Here we collect 10 films with (11-20) faces and their surface energy and mean nearest-neighbour distance. Every value was calculated with MACE-MPA-0+D3(BJ), using MACE 0.3.16.

| crystal | crystal structure | film | surface energy (J/m²) | mean nearest-neighbour distance (Å) |
|---|---|---|---|---|
| CsNiCl3(11-20) | P6_3/mmc | 14.2 Å | 0.34 | 2.607 |
| CdHgSeS(11-20) | R3m | 6.4 Å | 0.41 | 2.548 |
| AgBiS2(11-20) | R-3m | 4.0 Å | 0.52 | 2.541 |
| MnCdSe2(11-20) | R3m | 8.6 Å | 0.55 | 2.529 |
| MgZnSe2(11-20) | P3m1 | 6.1 Å | 0.56 | 2.445 |
| AsP(11-20) | R3m | 16.3 Å | 0.77 | 2.353 |
| GaSiO3(11-20) | P-31m | 9.4 Å | 1.23 | 1.772 |
| La2LuYO6(11-20) | P3m1 | 7.6 Å | 1.37 | 2.213 |
| MgZnO2(11-20) | P3m1 | 4.9 Å | 1.49 | 1.926 |
| MgTiO3(11-20) | R3c | 7.6 Å | 1.69 | 1.885 |

The mean nearest-neighbour distance ranges from 1.772 Å for GaSiO3(11-20) up to 2.607 Å for CsNiCl3(11-20). There is a rough trend that the mean nearest-neighbour distance is smaller where the surface energy is higher. MgZnO2(11-20) and GaSiO3(11-20) do not follow this. The surface energy of MgZnO2(11-20) is higher (1.49 J/m² versus 1.23 J/m²), but its mean nearest-neighbour distance of 1.926 Å is larger than the 1.772 Å of GaSiO3(11-20).